# Computed density of states near the Fermi level and mean nearest-neighbour distance for films that contain indium

Here are the density of states near the Fermi level and mean nearest-neighbour distance I calculated for 12 films that contain indium, using PBEsol as implemented in GPAW.

| crystal | crystal structure | film | DOS within 0.2 eV of the Fermi level (states/eV per atom) | mean nearest-neighbour distance (Å) |
|---|---|---|---|---|
| In3Sn2(001) | – | 11 Å, Sn at the surface | 0.49 | 3.25 |
| LaIn3(111) | – | 8 Å, In at the surface | 0.88 | 3.19 |
| Ca2In(010) | Pnma | 8.0 Å | 1.00 | 3.19 |
| Y2In(11-20) | P6_3/mmc | 5.3 Å | 1.64 | 3.18 |
| InSn(010) | C2/m | 10.1 Å | 0.52 | 3.16 |
| InAu3Sn2(110) | – | 15 Å, In at the surface | 0.41 | 2.97 |
| GaIn4Te5(100) | C2/m | 18.6 Å | 0.42 | 2.95 |
| In3Ag2(001) | – | 11 Å, Ag at the surface | 0.47 | 2.94 |
| NaInPtPb(110) | F-43m | 9.7 Å | 0.32 | 2.85 |
| InAg3(10-10) | P-3m1 | 10.4 Å | 0.30 | 2.82 |
| Ga6In4Cu5(110) | – | 10 Å, In at the surface | 0.35 | 2.49 |
| InC(0001) | P6_3/mmc | 10.0 Å | 0.48 | 2.22 |

The density of states near the Fermi level follows the mean nearest-neighbour distance fairly well, in the sense that crystals whose mean nearest-neighbour distance is larger mostly have a higher density of states near the Fermi level too. Not every pair fits, though. In3Sn2(001) has a mean nearest-neighbour distance of 3.25 Å and Y2In(11-20) one of 3.18 Å, so In3Sn2(001) is the one with the larger mean nearest-neighbour distance, and still its density of states near the Fermi level of 0.49 states/eV per atom is lower than the 1.64 states/eV per atom of Y2In(11-20). Y2In(11-20) comes out with the highest density of states near the Fermi level in the table (1.64 states/eV per atom), and InAg3(10-10) with the lowest density of states near the Fermi level (0.30 states/eV per atom). Although the mean nearest-neighbour distance of Y2In(11-20) (3.18 Å) is close to that of InSn(010) (3.16 Å), the two crystals are quite far apart in density of states near the Fermi level, with 1.64 states/eV per atom against 0.52 states/eV per atom.